### The distance to the site's neighbours and change in volume per atom of selected point defects in crystals that contain copper, as calculated

This data set lists the distance to the site's neighbours and change in volume per atom of 11 point defects in crystals that contain copper, all calculated with HSEsol in the unnamed code.

| crystal | crystal structure | defect | mean distance to neighbours (Å) | change in volume (%) |
|---|---|---|---|---|
| GaCuO2 | Pna2_1 | 25% Al | 1.76 | -1.68 |
| CuBC4N4 | P-43m | Al-doped, cell of 40 atoms | 1.83 | -1.61 |
| GaCuSe2 | I-42d | O-doped, cell of 40 atoms | 2.28 | -1.82 |
| BaCu6As2 | P4/mmm | P-doped, cell of 36 atoms | 2.33 | -0.62 |
| InCuSe2 | I-42d | W-doped, cell of 40 atoms | 2.43 | -1.00 |
| Cu2GeS3 | Imm2 | Cd-doped, cell of 30 atoms | 2.49 | 3.16 |
| Cu3AsSe4 | I-42m | 16.7% Cd | 2.63 | 5.44 |
| Cu3Pd | Cu3Au type | 16.7% Au | 2.65 | 6.09 |
| Cu3Ge | P6_3/mmc | Ag-doped, cell of 24 atoms | 2.66 | 2.28 |
| InCuTe2 | I-42d | Ag-doped, cell of 32 atoms | 2.73 | 1.38 |
| Cu2AuPd6Sn3 | Pmmm | 25% Ga | 2.80 | 1.35 |

The distance to the site's neighbours is largest for Cu2AuPd6Sn3 with 25% Ga, with 2.80 Å, and smallest for GaCuO2 with 25% Al, with 1.76 Å. The changes in volume per atom and distances to the site's neighbours in the table broadly rise together, so that a crystal with a larger change in volume per atom usually also has a larger distance to the site's neighbours. An example that runs the other way is Cu3AsSe4 with 16.7% Cd, whose change in volume per atom of 5.44 % is larger than the 1.35 % of Cu2AuPd6Sn3 with 25% Ga, while its distance to the site's neighbours, 2.63 Å, is smaller than the 2.80 Å found for Cu2AuPd6Sn3 with 25% Ga.